Defect formation energy, outward shift of the neighbours and maximum shift of a host atom of point defects in crystals that contain arsenic

For 18 point defects in crystals that contain arsenic the calculated defect formation energy, outward shift of the neighbours and maximum shift of a host atom are given below. The calculations used PBEsol and were run in VASP 6.6.1.

| crystal | crystal structure | defect | defect formation energy (eV) | mean outward shift of neighbours (Å) | max. shift of a host atom (Å) |
|---|---|---|---|---|---|
| Na2MgZnAs2 | P-4m2 | Na-on-Mg antisite, −2% biaxial strain in the (001) plane, cell of 24 atoms | 1.345 | 0.0 | 0.077 |
| BaPd2As2 | P4/mmm | Pd vacancy, cell of 29 atoms | 0.922 | 0.0 | 0.067 |
| Ga2In3Sb2As3 | R3m | In-on-Sb antisite (next to 4 In), cell of 30 atoms | 1.026 | 0.0 | 0.149 |
| ZnSnAs2 | R3m | As-on-Zn antisite, cell of 28 atoms | 1.899 | 0.1 | 0.221 |
| Al3GaSb2As2 | Amm2 | Sb-on-Al antisite (site 2 of 2), cell of 32 atoms | 1.970 | 0.2 | 0.317 |
| Al2GaAsP2 | Imm2 | As-on-P antisite, cell of 30 atoms | 0.280 | 0.1 | 0.068 |
| Ca2Mg4Bi3As | P3m1 | Bi vacancy (site 3 of 3), cell of 29 atoms | 2.667 | -0.1 | 0.375 |
| TaNb3AsP3 | Pmm2 | Nb vacancy (next to 6 P), cell of 31 atoms | 4.914 | 0.0 | 0.078 |
| Si3As4 | P-43m | Si vacancy, cell of 27 atoms | 0.989 | -0.6 | 0.830 |
| SrAg4SbAs | R3m | As vacancy, cell of 27 atoms | 1.384 | -0.4 | 2.008 |
| Al3In3Sb5As | Pm | Al vacancy (next to 4 Sb), cell of 23 atoms | 2.040 | -0.3 | 0.738 |
| In2AsP | Pm | As vacancy (site 1 of 3), cell of 23 atoms | 2.286 | -0.2 | 0.591 |
| Al4GaSb2As3 | Imm2 | Al vacancy (next to 2 As and 2 Sb), cell of 29 atoms | 2.648 | -0.3 | 0.465 |
| GaInSbAs | Pmm2 | As-on-Sb antisite, cell of 32 atoms | -0.340 | -0.1 | 0.135 |
| Be2SiGeAs4 | I-4 | Si vacancy, cell of 39 atoms | 3.528 | -0.2 | 0.230 |
| Al4Sb3As | Cm | As vacancy, cell of 31 atoms | 3.586 | -0.2 | 0.870 |
| Ga6As5P | P3m1 | As vacancy (site 5 of 5), cell of 35 atoms | 3.019 | -0.3 | 0.414 |
| AlIn3Sb3As | R3m | As-on-Al antisite, cell of 32 atoms | 0.340 | 0.1 | 0.394 |

The As vacancy in SrAg4SbAs has the largest maximum shift of a host atom here, at 2.008 Å, and the Pd vacancy in BaPd2As2 the smallest, at 0.067 Å. In most pairs of crystals, the one with the larger maximum shift of a host atom has the smaller outward shift of the neighbours. For the As-on-Al antisite in AlIn3Sb3As and the As-on-Sb antisite in GaInSbAs the order is different: the As-on-Al antisite in AlIn3Sb3As has the larger maximum shift of a host atom (0.394 Å versus 0.135 Å), while its outward shift of the neighbours (0.1 Å) is larger than that of the As-on-Sb antisite in GaInSbAs (-0.1 Å). Comparing the Sb-on-Al antisite in Al3GaSb2As2 with the Na-on-Mg antisite in Na2MgZnAs2 gives one more exception. The outward shift of the neighbours of the Sb-on-Al antisite in Al3GaSb2As2 is larger than that of the Na-on-Mg antisite in Na2MgZnAs2 (0.2 Å and 0.0 Å), even though the Sb-on-Al antisite in Al3GaSb2As2 has the larger maximum shift of a host atom (0.317 Å and 0.077 Å).

For the defect energies, the defects are neutral and the pure elements serve as the source and sink of atoms.